The following table reports calculated formation energy and volume per atom for 14 crystals of space group P3m1, obtained with PBEsol in VASP.

```
crystal      formation energy (eV/atom)  volume per atom (Å³)
CsKBa2Na8                        0.0153                 46.20
SiGe5Sn2                         0.0768                 25.21
Zn2CdHg3S6                      -0.4252                 23.22
Al6GaBAs8                       -0.2668                 21.77
In3Cu                            0.1012                 21.67
SrAlSnH                         -0.4881                 21.52
ZrSi3Ge3C                        0.0059                 19.61
NiPt2Rh                          0.0546                 13.76
Ta3NbC2                         -0.6319                 13.67
TiNbAl2W2C2                     -0.4251                 13.43
Ta3Ga2Mo3C4                     -0.4337                 12.53
ScInO3                          -2.5397                 11.71
Ti3Mo3Si2C4                     -0.5452                 11.67
HfMo2CN2                        -0.6780                 10.53
```

For the majority of entries, a crystal whose formation energy is higher than that of another also has a larger volume per atom. For NiPt2Rh and Zn2CdHg3S6 the trend is reversed: NiPt2Rh has the higher formation energy of the two (0.0546 eV/atom against -0.4252 eV/atom), while its volume per atom is smaller (13.76 Å³ against 23.22 Å³). A similar inversion also appears for In3Cu relative to CsKBa2Na8: its formation energy is higher (0.1012 eV/atom against 0.0153 eV/atom), while its volume per atom of 21.67 Å³ is smaller than the value of 46.20 Å³ obtained for CsKBa2Na8. The 6 crystals that contain carbon have a mean volume per atom of 13.57 Å³, compared with 23.13 Å³ for the remaining crystals.